# A table of crystals that contain potassium and their longitudinal speed of sound, Debye temperature and density

The table below lists the longitudinal speed of sound, Debye temperature and density of 9 crystals that contain potassium. All values were calculated with SevenNet-0 in SevenNet 0.13.0.

```
crystal	longitudinal speed of sound (km/s)	elastic Debye temperature (K)	density (g/cm³)
KNaNbSbO6 (F-43m)	7.854	643.73	4.778
KSrTi2O6 (P4/mmm)	7.841	610.20	4.284
K2NbBiO6 (P4/mmm)	6.245	511.82	5.473
KLaZr2O6 (Pmm2)	6.317	456.97	5.125
KMnH3 (cubic perovskite)	4.915	415.84	2.837
KMnF3 (cubic perovskite)	5.274	381.61	3.236
KHf2BiO6 (Amm2)	5.168	378.38	8.060
KLaO2 (P6_3/mmc)	5.600	311.76	3.912
KBiO2 (R-3m)	3.910	277.07	6.449
```

The density runs from 2.837 g/cm³ for KMnH3 up to 8.060 g/cm³ for KHf2BiO6. Knowing the Debye temperature of a crystal here does not tell you much about its density. We can split the table into two groups: 3 crystals that contain bismuth, with a mean density of 6.661 g/cm³, and the rest, with a mean of 4.029 g/cm³. Keep in mind that calculations like these don't tell us whether all of these crystals can actually be made. Some of them exist only on paper.